**Calculated values: electron affinity and ionisation energy of sheets that contain sulfur**

Calculation setup: HSE06@PBE, code GPAW 26.7.0. The table gives electron affinity and ionisation energy for 12 sheets that contain sulfur. The structures had been relaxed with PBE beforehand.

| crystal | electron affinity (eV) | ionisation energy (eV) |
|---|---|---|
| Sn2Pb2S3O | 2.3 | 4.8 |
| Ga2TeS | 3.8 | 6.0 |
| PtTeS | 4.2 | 5.1 |
| BaCaBi2S4F2 | 4.2 | 5.6 |
| BaBiS2F | 4.4 | 5.8 |
| PtSnS4 | 4.6 | 6.7 |
| Zr2Se3S | 4.8 | 6.2 |
| ZrHfS4 | 4.8 | 7.0 |
| MoS3 | 4.9 | 7.1 |
| Zr2SeS3 | 4.9 | 6.7 |
| GeSnS4 | 5.4 | 7.1 |
| SiGeSn2S8 | 5.5 | 7.0 |

Electron affinity ranges from 2.3 eV for Sn2Pb2S3O to 5.5 eV for SiGeSn2S8. Ionisation energy tends to follow electron affinity: the entries with a larger electron affinity mostly show a higher ionisation energy. Zr2SeS3 and ZrHfS4 do not fit the tendency. The electron affinity of Zr2SeS3 is larger (4.9 eV against 4.8 eV), while its ionisation energy is lower (6.7 eV against 7.0 eV). A further exception is SiGeSn2S8 against MoS3. SiGeSn2S8 has 5.5 eV for electron affinity and MoS3 has 4.9 eV, so SiGeSn2S8 has the larger electron affinity, while the ionisation energy of SiGeSn2S8 (7.0 eV) is lower than that of MoS3 (7.1 eV).